### Calculated volume per atom and density of crystals that contain zirconium

The table gives the volume per atom and density calculated for 15 crystals that contain zirconium. The calculations were performed with GPAW 26.7.0 at the PBEsol level. The mean atomic mass in the table is not a result of the calculations but follows directly from the chemical formula.

| crystal | structure | volume per atom (Å³) | mean atomic mass (u) | density (g/cm³) |
|---|---|---|---|---|
| ZrHfS4 | P2_1/c | 21.6 | 66 | 5.1 |
| ZrSi4Ge2C3 | P3m1 | 14.1 | 38 | 4.5 |
| LuZrRu2 | Heusler | 17.2 | 117 | 11.3 |
| ZrTiCo2Si4 | Pm | 13.3 | 46 | 5.8 |
| ZrGa2 | Cmmm | 17.3 | 77 | 7.4 |
| ZrHfTi2O8 | Imm2 | 11.5 | 41 | 5.9 |
| Zr2ZnAl2Ni | C2/m | 16.5 | 60 | 6.1 |
| ZrNbB4 | Immm | 9.5 | 38 | 6.6 |
| ZrCr2 | cubic Laves | 14.6 | 65 | 7.4 |
| ZrTaV2Si4 | Pmmm | 14.7 | 61 | 6.9 |
| ZrCu | WC type | 17.2 | 77 | 7.5 |
| ZrTiO4 | P-3m1 | 27.1 | 34 | 2.1 |
| ZrHfMo4 | F-43m | 17.7 | 109 | 10.2 |
| ZrNi | Cmcm | 16.1 | 75 | 7.7 |
| Mg2ZrHfTi2O10 | Cm | 12.3 | 36 | 4.8 |

- Crystals with a higher mean atomic mass tend to have a higher density as well.
- A deviation is observed for ZrHfS4 compared with ZrNbB4. Its mean atomic mass is higher (66 u against 38 u), but its density (5.1 g/cm³) is lower than that of ZrNbB4 (6.6 g/cm³).
- The lower density of ZrHfS4 compared with ZrNbB4 arises entirely from the larger volume per atom of ZrHfS4, 21.6 Å³ against 9.5 Å³. The heavier atoms of ZrHfS4 are outweighed by this difference in volume, as the density equals the mean atomic mass over the volume per atom.
- The density ranges from 2.1 g/cm³ for ZrTiO4 to 11.3 g/cm³ for LuZrRu2.
- A mean density of 4.3 g/cm³ is obtained for the 3 crystals that contain oxygen, and one of 7.2 g/cm³ for the remaining crystals.

It should be kept in mind that such calculations give no indication of whether every one of these crystals can be synthesized. Some are known only on paper.